Crystals that contain bromine compared by density and formation energy

The table below lists the density and formation energy of 8 crystals that contain bromine, calculated with PET-OMAD-S in UPET.

| crystal | density (g/cm³) | formation energy (eV/atom) |
|---|---|---|
| TlPbBr3 (Pnma) | 6.73 | −0.98 |
| Zn2Hg2P2BrCl (P3m1) | 6.06 | −0.30 |
| CuAgBr2 (R3m) | 5.53 | −0.32 |
| CsPbI2Br (P4/mmm) | 4.88 | −1.21 |
| Cs3Rb3IBr2Cl3 (Cmm2) | 4.15 | −1.85 |
| Ca4SbBr2N (I-4m2) | 3.68 | −1.35 |
| Ca4SiI2Br2 (P-42m) | 2.95 | −1.17 |
| Mg2BrCl3 (P-6m2) | 2.46 | −1.63 |

The density and the formation energy move largely in step, and a higher formation energy is found mostly among the crystals whose density is higher. Among the crystals that break the pattern are Cs3Rb3IBr2Cl3 and Ca4SiI2Br2, where a higher density for Cs3Rb3IBr2Cl3 (4.15 g/cm³ against 2.95 g/cm³) goes with a lower formation energy (−1.85 eV/atom against −1.17 eV/atom). A mean formation energy of −1.41 eV/atom is found for the 3 crystals that contain iodine, compared with −0.92 eV/atom for all other entries. At −0.30 eV/atom, the formation energy of Zn2Hg2P2BrCl is the highest listed, whereas that of Cs3Rb3IBr2Cl3, at −1.85 eV/atom, is the lowest.